Here we look at 9 films that contain sulfur. For each one, LDA calculations in CP2K 2026.2 gave the ionisation energy and band gap shown in the table. All structures had first been relaxed with a separate method, r2SCAN.

```
crystal         crystal structure    film  ionisation energy (eV)  band gap (eV)
CdAg2SiS4(100)              I-42m   8.3 Å                     5.9           0.25
MgS2(11-20)                  R-3m   3.9 Å                     5.7           1.49
In3BiS6(010)               P2_1/m   3.9 Å                     6.2           1.72
Cd2SeS(11-20)                P3m1   6.3 Å                     6.1           1.78
ZnAsS(010)                   Pnma   7.4 Å                     4.8           0.33
ScTlS2(11-20)            P6_3/mmc   7.5 Å                     5.0           1.72
CdPbSeS(11-20)                R3m   6.1 Å                     5.2           1.38
ZnCd2Se2S(100)              I-4m2   6.3 Å                     5.7           1.50
Na4ZnCdS4(001)               I222  10.9 Å                     5.0           1.92
```

There is no clear tendency between ionisation energy and band gap among these crystals. Na4ZnCdS4(001) has the largest band gap, 1.92 eV, and CdAg2SiS4(100) the smallest, 0.25 eV.